**Table of electron affinity, minimum direct gap and ionisation energy for films that contain sulfur**

This entry gives the calculated electron affinity, minimum direct gap and ionisation energy for 10 films that contain sulfur, obtained with HSE06@PBE in GPAW. The geometries rest on a prior relaxation with LDA, a different method from the one used for the values.

```
crystal        crystal structure    film  electron affinity (eV)  minimum direct gap (eV)  ionisation energy (eV)
K2PtS2(010)                 Immm  13.7 Å                     3.1                     2.32                   4.770
AgGaS2(110)                I-42d   4.0 Å                     3.4                     3.79                   7.061
K2S(111)            antifluorite   4.2 Å                     1.1                     3.01                   3.891
MgCdS2(11-20)               P3m1   4.0 Å                     3.2                     3.98                   7.136
IrSbS(100)                Pmn2_1   3.8 Å                     4.5                     0.85                   5.244
Mg2SeS(11-20)                R3m  10.1 Å                     2.9                     3.95                   6.831
Zn3SeS2(100)                Imm2   5.7 Å                     3.3                     3.53                   6.590
Zn2SeS(11-20)               P3m1   5.8 Å                     3.1                     3.61                   6.659
Cd2SeS(100)               Pmn2_1   4.2 Å                     3.4                     3.16                   6.565
MgHgS2(11-20)                R3m   4.1 Å                     3.2                     3.84                   6.809
```

The table places MgCdS2(11-20) at the top in minimum direct gap with 3.98 eV and IrSbS(100) at the bottom with 0.85 eV. In most pairs of crystals, the one with the larger minimum direct gap also has the higher ionisation energy. Compared with IrSbS(100), K2S(111) has a larger minimum direct gap (3.01 eV against 0.85 eV) and still an ionisation energy that is lower (3.891 eV against 5.244 eV). The mean minimum direct gap is 3.92 eV for the 3 crystals that contain magnesium and 2.90 eV for all other entries.